The following table gives calculated work function and density of states near the Fermi level for 13 films with (0001) faces. The calculations used r2SCAN and were carried out in GPAW 26.7.0. Keep in mind that the geometries come from an earlier relaxation with PBE.

| crystal | crystal structure | film | work function (eV) | DOS within 0.2 eV of the Fermi level (states/eV per atom) |
|---|---|---|---|---|
| Ru(0001) | hcp | 6.4 Å | 4.94 | 0.900 |
| NbSi2(0001) | P6_222 | 6.6 Å | 4.07 | 0.849 |
| Tl(0001) | hcp | 8.3 Å | 3.68 | 0.784 |
| NbGe2(0001) | P6_222 | 11.4 Å | 4.32 | 0.724 |
| Hf3Sb(0001) | P6_3/mmc | 10.3 Å | 4.12 | 0.709 |
| TaSi2(0001) | P6_422 | 8.8 Å | 4.20 | 0.699 |
| Pb(0001) | – | 15 Å, Pb at the surface | 3.81 | 0.674 |
| GaInP2(0001) | – | 13 Å, In at the surface | 4.98 | 0.532 |
| Re(0001) | P6_3/mmc | 11.2 Å | 5.15 | 0.526 |
| GaCu3(0001) | P6_3/mmc | 8.5 Å | 4.81 | 0.335 |
| Ag(0001) | P6_3/mmc | 7.3 Å | 4.44 | 0.287 |
| Ag2Au(0001) | CdI2 type | 14.5 Å | 4.56 | 0.280 |
| LiAg2(0001) | P-3m1 | 20.6 Å | 3.93 | 0.272 |

Of the crystals listed, Ru(0001) has the highest density of states near the Fermi level (0.900 states/eV per atom) and LiAg2(0001) has the lowest density of states near the Fermi level (0.272 states/eV per atom). The work function and the density of states near the Fermi level of these crystals do not follow each other in any clear way. With almost equal work function, 4.94 eV for Ru(0001) and 4.98 eV for GaInP2(0001), the two crystals still differ clearly in density of states near the Fermi level, at 0.900 states/eV per atom and 0.532 states/eV per atom.